The table lists formation energy and mean nearest-neighbour distance for 10 crystals of two elements, calculated with PET-OMat-S in UPET.

```
crystal              formation energy (eV/atom)  mean nearest-neighbour distance (Å)
V2N (P-31m)                              -1.009                                 2.00
FeB (Cmcm)                               -0.378                                 1.97
TiCo2 (P6_3/mmc)                         -0.313                                 2.46
TaSi (Cmmm)                              -0.212                                 2.60
LiIn3 (P6_3/mmc)                         -0.146                                 3.18
Ni5Ir3 (Cmm2)                             0.009                                 2.52
RuMo7 (P2/m)                              0.063                                 2.70
In2Bi (cubic Laves)                       0.138                                 3.34
MnPb (P2_13)                              0.445                                 2.87
TlFe2 (Cmmm)                              0.556                                 2.63
```

Of all entries, TlFe2 has the highest formation energy (0.556 eV/atom) and V2N the lowest (-1.009 eV/atom). A higher formation energy tends to go with a larger mean nearest-neighbour distance. Compare TlFe2 with LiIn3. With 0.556 eV/atom, TlFe2 has the higher formation energy (against -0.146 eV/atom), yet its mean nearest-neighbour distance of 2.63 Å is smaller than the 3.18 Å of LiIn3.